**The gap between filled and empty levels and maximum atomic spin moment of point defects in crystals that contain iodine**

Below you will find 6 point defects in crystals that contain iodine. Their gap between filled and empty levels and maximum atomic spin moment were calculated with PBE+D3(BJ), and the unnamed code was the program used.

```
crystal  crystal structure                                                                defect  gap between filled and empty levels (eV)  max. spin moment of an atom (μB)
SbI3                   R-3  Ge-doped, −0.5% biaxial strain in the (0001) plane, cell of 32 atoms                                     0.066                              0.13
CdPbI4                P3m1                                            Au-doped, cell of 24 atoms                                     0.115                              0.28
NaI              rock salt                                           I vacancy, cell of 31 atoms                                     0.262                              0.02
NbI2O                   C2                                          Nb vacancy, cell of 31 atoms                                     0.267                              0.19
SbI3Cl8                P-1                                            Se-doped, cell of 36 atoms                                     0.391                              0.37
MnPbI4                R-3m                                            Cl-doped, cell of 24 atoms                                     1.326                              4.46
```

As a general pattern, the maximum atomic spin moment tends to be larger where the gap between filled and empty levels is larger. Some crystals may not follow it. Looking closely, the I vacancy in NaI and Ge-doped SbI3 do not fit the pattern. The gap between filled and empty levels is 0.262 eV for the I vacancy in NaI and 0.066 eV for Ge-doped SbI3, while the maximum atomic spin moment is 0.02 μB for the I vacancy in NaI and 0.13 μB for Ge-doped SbI3, so the maximum atomic spin moment of the I vacancy in NaI is smaller. A quick scan shows that the maximum atomic spin moment ranges from 0.02 μB for the I vacancy in NaI up to 4.46 μB for Cl-doped MnPbI4.